### Calculated minimum direct gaps for crystals of space group P6_3mc that contain oxygen

For 11 crystals of space group P6_3mc that contain oxygen, minimum direct gaps were calculated with r2SCAN using VASP 6.6.1. The results are listed below. Structural relaxation was done separately, with PBEsol, before these runs. Mean atomic mass is taken from the formula and is not an output of the calculations.

```
crystal  minimum direct gap (eV)  mean atomic mass (u)
Zn2CdO3                      0.5                  48.5
MgSn4O5                      0.8                  57.9
Mg6SiO8                      1.0                  20.1
Mg2CdO3                      1.5                  34.8
MgZn4O5                      1.6                  36.6
MgZn2O3                      1.9                  33.8
SiSn6O8                      2.0                  57.9
SiPb6O8                      2.7                  93.3
SnSiO4                       3.7                  35.1
TiSiO4                       4.6                  23.3
SiGeO4                       4.7                  27.5
```

In this table, minimum direct gap and mean atomic mass show no clear relation. Values of minimum direct gap range from 0.5 eV for Zn2CdO3 to 4.7 eV for SiGeO4. The 6 crystals that contain silicon have a mean minimum direct gap of 3.1 eV. The others average 1.3 eV.